## Calculated defect formation energy and gap between filled and empty levels of point defects in crystals that contain gallium

For 10 point defects in crystals that contain gallium, we collect here the defect formation energy and gap between filled and empty levels as obtained from r2SCAN calculations carried out in GPAW.

```
crystal,crystal structure,defect,defect formation energy (eV),gap between filled and empty levels (eV)
GaBSb2,P-4m2,"Sb interstitial, cell of 33 atoms",3.111,0.00
Ga2In2SbAs3,Pm,"As-on-Ga antisite (next to 4 As), cell of 32 atoms",1.912,0.19
AlGaAg2Se4,I-4,"Ag-on-Ga antisite, cell of 32 atoms",2.800,0.00
GaAlSb2,P3m1,"Al-on-Ga antisite, cell of 36 atoms",-0.082,0.63
Al2GaSb2As,Imm2,"Ga-on-Sb antisite, cell of 30 atoms",2.189,0.00
Ga3InSb4,Amm2,"Sb vacancy (next to 4 Ga), cell of 31 atoms",3.471,0.00
Ga2BiSe4,P4/nnc,"Bi vacancy, cell of 27 atoms",2.568,0.04
GaSb3Te2Se4,–,"Sb vacancy (site 2 of 3), sheet, cell of 19 atoms",1.094,0.00
Ga3SbAs2,Cm,"Sb-on-As antisite (site 1 of 4), cell of 36 atoms",0.542,0.59
Ga2Se3,Cc,"Ga vacancy (site 2 of 2), cell of 29 atoms",1.493,0.05
```

The gap between filled and empty levels and the defect formation energy broadly move in opposite directions: where the gap between filled and empty levels is larger, the defect formation energy is usually lower. An example of an exception is provided by the Bi vacancy in Ga2BiSe4 and the Sb vacancy in GaSb3Te2Se4. The gap between filled and empty levels is larger for the Bi vacancy in Ga2BiSe4 (0.04 eV) than for the Sb vacancy in GaSb3Te2Se4 (0.00 eV), but the defect formation energy is higher for the Bi vacancy in Ga2BiSe4, at 2.568 eV against 1.094 eV. These energies describe neutral defects and are referred to the pure elements as the source and sink of atoms.